## Calculated elastic constant C12, elastic constant C11, band gap and elastic constant C33 for crystals of space group I4_1md

Below are 6 crystals of space group I4_1md with their elastic constant C12, elastic constant C11, band gap and elastic constant C33. Each value was calculated in the unnamed plane-wave code with PBE.

```
crystal  C12 (GPa)  C11 (GPa)  band gap (eV)  C33 (GPa)
TaAs         143.4      299.6           0.00     252.47
TaP          152.1      369.6           0.00     306.89
HfVO4         31.4      407.5           0.00     434.92
HfGeO4        26.4      373.8           1.78     443.55
NbN          142.8      686.3           0.32     608.11
TaN          156.1      731.1           0.58     661.31
```

Compare HfVO4 (elastic constant C33 434.92 GPa, band gap 0.00 eV) with HfGeO4 (elastic constant C33 443.55 GPa, band gap 1.78 eV). The elastic constant C33 is close, the band gap is clearly different. As a rule of thumb, a higher elastic constant C33 comes with a larger band gap in this table. Some crystals do not follow it. The trend does not hold for NbN and HfGeO4. Elastic constant C33: 608.11 GPa for NbN, 443.55 GPa for HfGeO4. Band gap: 0.32 eV for NbN, 1.78 eV for HfGeO4. So NbN has the higher elastic constant C33, but its band gap is smaller. With PBE, calculated band gaps tend to be smaller than measured gaps.